This file holds lattice parameter a and density for 9 crystals with the diamond structure. The values come from revPBE calculations run in VASP.

| crystal | a (Å) | density (g/cm³) |
|---|---|---|
| Be | 4.934 | 1 |
| Rh | 5.550 | 8 |
| Pt | 5.808 | 13 |
| Pd | 5.861 | 7 |
| W | 5.864 | 12 |
| Zn | 5.942 | 4 |
| Sn | 6.709 | 5 |
| Sb | 7.055 | 5 |
| Pb | 7.135 | 8 |

Among these crystals, the lattice parameter a of Pb is largest, at 7.135 Å. The lattice parameter a of Be is smallest, at 4.934 Å. The density does not follow the lattice parameter a in any clear way in these data. A similar lattice parameter a does not mean a similar density. Pd and W have 5.861 Å and 5.864 Å, but 7 g/cm³ and 12 g/cm³.